This table contains calculated values of the maximum atomic spin moment and mean nearest-neighbour distance for 13 films that contain titanium. The calculations were made with PBE in Quantum ESPRESSO 7.5.

| crystal | crystal structure | film | max. spin moment of an atom (μB) | mean nearest-neighbour distance (Å) |
|---|---|---|---|---|
| TiNbN2(11-20) | P-6m2 | 5.9 Å | 0.182 | 2.03 |
| Ti5Al3Co2(110) | – | 10 Å, Co at the surface | 0.638 | 2.61 |
| TiFeSb4(100) | I422 | 10.0 Å | 2.615 | 2.72 |
| TiAu3(100) | I4/mmm | 4.3 Å | 0.427 | 2.74 |
| TiNb(110) | – | 9 Å, Ti at the surface | 0.697 | 2.73 |
| Ti5Al3Si2(110) | – | 10 Å, Si at the surface | 0.058 | 2.75 |
| Zr2Ti9Sn(0001) | – | 7 Å, Zr at the surface | 0.229 | 2.87 |
| Ti2In5(111) | – | 8 Å, Ti at the surface | 1.448 | 2.98 |
| TiIn(11-20) | WC type | 7.7 Å | 0.793 | 2.82 |
| Ti3Nb3S2O10(100) | – | 10 Å, S at the surface | 0.500 | 2.02 |
| ZrTiCrN3(010) | Imm2 | 4.4 Å | 2.331 | 2.09 |
| Ti9In2Sn(0001) | – | 7 Å, In at the surface | 0.776 | 2.88 |
| Ti9SnPb2(0001) | – | 7 Å, Pb at the surface | 0.747 | 2.87 |

TiFeSb4(100) has the largest maximum atomic spin moment of the table, 2.615 μB, and Ti5Al3Si2(110) the smallest, 0.058 μB. The mean nearest-neighbour distance and the maximum atomic spin moment do not appear to be related in any clear way here. The mean nearest-neighbour distance of TiFeSb4(100) (2.72 Å) is close to that of TiAu3(100) (2.74 Å), while the maximum atomic spin moment differs markedly: 2.615 μB against 0.427 μB.